Crystals of four elements compared by minimum direct gap and volume per atom

These 13 crystals of four elements are listed with their minimum direct gap and volume per atom, which we calculated with r2SCAN in the unnamed code. The formula alone gives the mean atomic mass. It does not depend on the calculations.

```
crystal,structure,minimum direct gap (eV),volume per atom (Å³),mean atomic mass (u)
AlGaAg2Te4,I-4,1.16,30.7,102.9
Zr2HfTiSe8,I-42m,0.59,23.8,86.7
Ga4SbAsP2,Cm,0.46,22.9,67.2
Cu2ZnSnS4,P-42c,0.45,19.8,54.9
Al2CuAuS4,I-4,1.70,19.6,55.3
KZr2BiO6,C2/m,3.56,18.3,52.7
Cs2TaNbO6,P4/mmm,1.71,13.9,63.6
Mg2TiSnO6,Pmm2,2.96,13.1,31.1
K2TiWO6,Amm2,1.80,12.5,40.6
Ba2SrTi3O9,P4/mmm,2.39,12.5,43.3
Lu2YAlN4,R3m,1.54,12.4,65.2
ZrSiGe2O6,Pmm2,2.69,12.4,36.1
ZrHf2TiO8,Immm,3.11,12.1,52.0
```

Minimum direct gap and mean atomic mass roughly move against each other: where the minimum direct gap is larger, the mean atomic mass is mostly lower. The trend fails for AlGaAg2Te4 and Cu2ZnSnS4. AlGaAg2Te4 leads in minimum direct gap, 1.16 eV to 0.45 eV, and yet its mean atomic mass of 102.9 u is higher than the 54.9 u of Cu2ZnSnS4. For the 7 crystals that contain oxygen, the mean minimum direct gap comes to 2.60 eV. The others average 0.98 eV.

Keep in mind that these calculations say nothing about whether each crystal can be made. Some are known only on paper.